Calculation record: lattice parameter a, bulk modulus and longitudinal speed of sound of crystals of space group P6_3mc

For 8 crystals of space group P6_3mc, the lattice parameter a, bulk modulus and longitudinal speed of sound were calculated with SevenNet-0, using SevenNet 0.13.0, and are listed below.

```
crystal	a (Å)	bulk modulus (GPa)	longitudinal speed of sound (km/s)
MnFe4W	4.65	190.8	5.2
NbSiC2	3.22	194.5	7.6
SiC	3.09	207.1	10.8
ZrHfMn4	4.92	169.7	4.6
VMnFe4	4.64	155.9	5.5
CaGaAsO	3.94	47.4	4.4
MgAuSn	4.53	55.2	2.8
CaHgSO	3.90	68.2	4.3
```

SiC shows the highest longitudinal speed of sound in the table, 10.8 km/s. The lowest longitudinal speed of sound, 2.8 km/s, belongs to MgAuSn. Crystals with a higher bulk modulus tend to have a higher longitudinal speed of sound. The tendency does not hold for MnFe4W compared with VMnFe4. Although the bulk modulus of MnFe4W is higher, at 190.8 GPa against 155.9 GPa, its longitudinal speed of sound of 5.2 km/s is lower than the 5.5 km/s of VMnFe4.